The values of lattice parameter a and formation energy in this table are calculated, not measured. They come from PBE runs in VASP 6.6.1 for 16 crystals of space group P6_3cm. The mean atomic mass needs no calculation. The formula fixes it.

```
crystal      mean atomic mass (u)  a (Å)  formation energy (eV/atom)
Sm6Mg2AlFe3                    95  8.294                        0.06
Y2InFe                         87  8.111                       -0.13
Mg2ScNi                        38  7.914                       -0.18
Mg8Fe3Sn                       40  7.905                        0.19
Dy2AlFe                       102  7.673                       -0.17
Tb2AlCo                       101  7.609                       -0.31
Mg2MnCo                        41  7.577                        0.17
Sc2ZnNi                        53  7.335                       -0.34
Li8CoSe6                       39  7.142                       -0.94
LaAgO3                         59  6.865                       -1.77
Li8CoS6                        20  6.794                       -1.02
YAgO3                          49  6.486                       -1.80
ScAgO3                         40  6.204                       -1.67
Li8IrO6                        23  5.610                       -1.58
Li8RhO6                        17  5.609                       -1.60
Li8CoO6                        14  5.530                       -1.72
```

Mg8Fe3Sn has the highest formation energy in the table, at 0.19 eV/atom. YAgO3 has the lowest, at -1.80 eV/atom. The formation energy and the lattice parameter a tend to rise together. Some crystals do not follow this. Mg2MnCo has a higher formation energy than Mg2ScNi, at 0.17 eV/atom against -0.18 eV/atom. Yet its lattice parameter a is smaller, at 7.577 Å against 7.914 Å. Averaged over the 6 crystals that contain oxygen, the formation energy is -1.69 eV/atom. Averaged over all others, it is -0.27 eV/atom.